## Crystals that contain copper and their maximum zone-centre phonon frequency without LO shift, Young's modulus and Poisson's ratio

In this section we compare 12 crystals that contain copper. With MACE-MPA-0 in MACE 0.3.16, we calculate their maximum zone-centre phonon frequency without LO shift, Young's modulus and Poisson's ratio, which the table lists.

\begin{tabular}{lrrrr}
\hline
crystal & structure & max. phonon at Γ, no LO shift (cm⁻¹) & Young's modulus (GPa) & Poisson's ratio \\
\hline
Cu2Pt3 & P-3m1 & 219.73 & 56.7 & 0.440 \\
Mg3Cu5O8 & Pm & 528.03 & 64.8 & 0.410 \\
AlInCu2Se4 & P-3m1 & 327.87 & 30.2 & 0.407 \\
NiCuAg4Sn2 & Pmm2 & 159.85 & 51.4 & 0.397 \\
NiCuAgSn & Pmn2\_1 & 182.51 & 68.2 & 0.392 \\
AlCu3Ag3Sn & Pm & 236.25 & 60.7 & 0.388 \\
In3Cu3Sb2 & Pmm2 & 182.65 & 34.0 & 0.383 \\
CuAu2Sn3 & C2/m & 179.07 & 51.7 & 0.382 \\
NaHfCu3Se4 & P-43m & 274.56 & 34.1 & 0.365 \\
NiCuPdSn & Pmn2\_1 & 202.52 & 113.9 & 0.362 \\
NiCu2Hg & P4/mmm & 197.36 & 124.6 & 0.333 \\
GaCd2CuTe4 & Cm & 180.87 & 38.7 & 0.329 \\
\hline
\end{tabular}

We find no clear connection between the Young's modulus and the Poisson's ratio of these crystals. The mean Young's modulus is 89.5 GPa for the 4 crystals that contain nickel, compared with 46.4 GPa for the rest of the table.